Calculated values of band gap on the k-point mesh, volume per atom, maximum atomic spin moment and formation energy follow for 10 crystals of space group Imma. Method: PBE+U. Program: VASP 6.6.1. A gap below 0.1 eV counts as zero.

```
crystal    gap on the k-point mesh (eV)  volume per atom (Å³)  max. spin moment of an atom (μB)  formation energy (eV/atom)
MnNiCu2F7                           0.0                  12.7                               4.5                       -2.06
K2CaFeF7                            4.1                  16.8                               4.4                       -3.29
KVFeF6                              2.3                  16.4                               3.8                       -3.01
KFePtF5                             0.5                  16.2                               3.8                       -2.27
KCoNiF6                             1.4                  15.0                               3.3                       -2.48
K2MgCrF7                            4.0                  14.8                               2.9                       -3.34
RbVZnF6                             2.3                  16.4                               1.9                       -3.03
HfVCuO4                             0.7                  12.3                               1.9                       -2.62
LiVNiO4                             2.9                  10.2                               1.8                       -2.12
LiCoSnO4                            2.4                  11.0                               0.0                       -1.89
```

As a rule, though with exceptions, a crystal with a higher formation energy here has a smaller volume per atom. One exception: KVFeF6 has a higher formation energy than K2MgCrF7, -3.01 eV/atom against -3.34 eV/atom, but a larger volume per atom, 16.4 Å³ against 14.8 Å³. Among the crystals, the 3 that contain oxygen average 11.2 Å³ in volume per atom. The others average 15.5 Å³.